### Crystals of space group Pm, mean nearest-neighbour distance and density

Table of mean nearest-neighbour distance and density, calculated with PBEsol in the unnamed plane-wave code, covering 20 crystals of space group Pm. Unlike the other columns, the mean atomic mass follows from the formula alone.

| crystal | mean atomic mass (u) | mean nearest-neighbour distance (Å) | density (g/cm³) |
|---|---|---|---|
| V3Al3N8 | 24.7 | 1.8020 | 3.495 |
| HfTi2GeO8 | 39.6 | 1.8410 | 3.820 |
| HfWO5 | 63.2 | 1.8894 | 7.727 |
| AlGa2AsN2 | 44.9 | 1.9975 | 4.947 |
| La2LuAlO6 | 57.6 | 2.0214 | 6.091 |
| Ta4NbMo3C6 | 84.0 | 2.1426 | 11.920 |
| Si3GeSn2P8 | 45.9 | 2.3020 | 3.462 |
| Ni4SiGe3 | 60.1 | 2.3076 | 7.805 |
| Al3InAs3P | 56.4 | 2.4365 | 4.007 |
| Hf4Ti3IrSi8 | 79.7 | 2.5139 | 8.568 |
| LaYCd4Co4As4 | 86.6 | 2.5240 | 8.125 |
| Ti2NbAl5Co4 | 46.6 | 2.5349 | 5.781 |
| Zn2Hg2TeSe3 | 112.1 | 2.5415 | 6.941 |
| Ge2SnPb | 117.8 | 2.6108 | 6.561 |
| AlGa3Sb4 | 90.4 | 2.6446 | 5.237 |
| In2NiCuAgPd3 | 97.4 | 2.6872 | 10.682 |
| K2Ag4IBrCl4 | 71.5 | 2.6979 | 4.096 |
| In2CuAgPd4 | 103.3 | 2.7341 | 10.992 |
| Al4GaIn3 | 65.3 | 2.8577 | 5.383 |
| GeSnTe2 | 111.6 | 2.8999 | 6.389 |

The highest density in the table is that of Ta4NbMo3C6 (11.920 g/cm³), the lowest that of Si3GeSn2P8 (3.462 g/cm³). There is a general tendency here for a higher density to go with a higher mean atomic mass. Against the trend, Ta4NbMo3C6 has a mean atomic mass of 84.0 u, lower than the 117.8 u of Ge2SnPb, even though its density of 11.920 g/cm³ is higher than the 6.561 g/cm³ of Ge2SnPb. Density is mean atomic mass over volume per atom. The atoms of Ge2SnPb are heavier than those of Ta4NbMo3C6, but they occupy 29.81 Å³ each against 11.71 Å³, and that is why Ge2SnPb comes out less dense. Ni4SiGe3 and AlGa3Sb4 also go against the trend. Ni4SiGe3 has the higher density (7.805 g/cm³ against 5.237 g/cm³), yet its mean atomic mass is lower (60.1 u against 90.4 u). Why AlGa3Sb4 is less dense than Ni4SiGe3 despite its heavier atoms: each atom takes up more space (28.66 Å³ against 12.79 Å³). Since density is mass over volume per atom, that accounts for it. Taking only the 7 crystals that contain aluminium gives a mean density of 4.992 g/cm³. All other entries give 7.468 g/cm³.